## Data: minimum direct gaps of crystals that contain germanium

The table lists minimum direct gaps for 8 crystals that contain germanium, calculated with GLLB-SC in GPAW 26.7.0. Before these calculations, all structures had been relaxed with LDA. Unlike the other values, the mean atomic mass is not computed. It is derived from the formula.

| crystal | structure | minimum direct gap (eV) | mean atomic mass (u) |
|---|---|---|---|
| HfPtGe | half-Heusler | 1.9 | 148.7 |
| Si5GeN8 | I-4 | 6.1 | 23.2 |
| ZnGeN2 | Pna2_1 | 3.2 | 41.5 |
| SiGe3 | P6_3mc | 0.5 | 61.5 |
| Si2GeN4 | R3m | 4.7 | 26.4 |
| Ge2TeS | Cm | 0.7 | 76.2 |
| GeSnTe2 | Cm | 0.4 | 111.6 |
| Mg2TiGeO6 | R3 | 5.9 | 26.5 |

Minimum direct gap and mean atomic mass tend to move in opposite directions: where minimum direct gap is larger, mean atomic mass is mostly lower. HfPtGe and SiGe3 depart from this. The minimum direct gap of HfPtGe is larger (1.9 eV against 0.5 eV), but its mean atomic mass is higher (148.7 u against 61.5 u).

Crystals that contain nitrogen (3 of them) average 4.7 eV in minimum direct gap. The remaining crystals average 1.9 eV. Minimum direct gap ranges from 0.4 eV for GeSnTe2 to 6.1 eV for Si5GeN8.